The values below are calculated with MS2 in GPAW 26.7.0 and cover the effective hole mass, band gap and effective electron mass of 8 crystals that contain sulfur. The calculations start from structures relaxed with r2SCAN+D3(BJ).

```
crystal,structure,hole mass (mₑ),band gap (eV),electron mass (mₑ)
TiSn2Se5S,P3m1,0.2,0.33,0.719
Ga3InSe3S,P3m1,0.3,1.09,0.180
Al2SeS,P-6m2,0.6,1.60,0.526
ZrPtSe2S2,Pm,0.7,0.69,0.385
ZrHfSn2S8,Pm,0.8,1.28,0.791
SiS2,P4_2/nmc,1.0,2.07,0.401
SiGeS4,I4_1/a,1.0,1.65,0.409
GeS2,P4_2/nmc,1.2,1.71,0.248
```

With 2.07 eV, SiS2 tops the table in band gap, and TiSn2Se5S comes last with 0.33 eV. Crystals with a larger effective hole mass tend to have a larger band gap as well, although the trend is not strict. Compared with Ga3InSe3S, ZrPtSe2S2 has a larger effective hole mass (0.7 mₑ against 0.3 mₑ) but a smaller band gap (0.69 eV against 1.09 eV), contrary to the trend.